## Table of lattice parameter a, basal-plane thermal expansion coefficient at 300 K and heat capacity at 300 K for crystals with the hcp structure

Here 12 crystals with the hcp structure are compared by their lattice parameter a, basal-plane thermal expansion coefficient at 300 K and heat capacity at 300 K, each value calculated with PET-OMAD-S as implemented in UPET.

| crystal | a (Å) | basal-plane thermal expansion coefficient at 300 K (×10⁻⁶/K) | isobaric heat capacity at 300 K (J/(K·mol of atoms)) |
|---|---|---|---|
| Be | 2.2553 | 14 | 15.9 |
| Ru | 2.6912 | 4 | 23.2 |
| Os | 2.7279 | 3 | 23.7 |
| Tc | 2.7224 | 9 | 24.1 |
| Mg | 3.1695 | 28 | 24.4 |
| Re | 2.7513 | 4 | 24.5 |
| Ir | 2.7092 | 9 | 24.5 |
| Ag | 2.8536 | 42 | 24.8 |
| Lu | 3.3862 | 8 | 24.8 |
| Sr | 4.1905 | 24 | 25.2 |
| Na | 3.7246 | 50 | 25.7 |
| Pb | 3.4745 | 36 | 27.2 |

Lattice parameter a and heat capacity at 300 K tend to move together here, a larger lattice parameter a mostly coming with a higher heat capacity at 300 K. Compare Os with Ir. With 2.7279 Å against 2.7092 Å, Os has the larger lattice parameter a, and still its heat capacity at 300 K is lower: 23.7 J/(K·mol of atoms) against 24.5 J/(K·mol of atoms).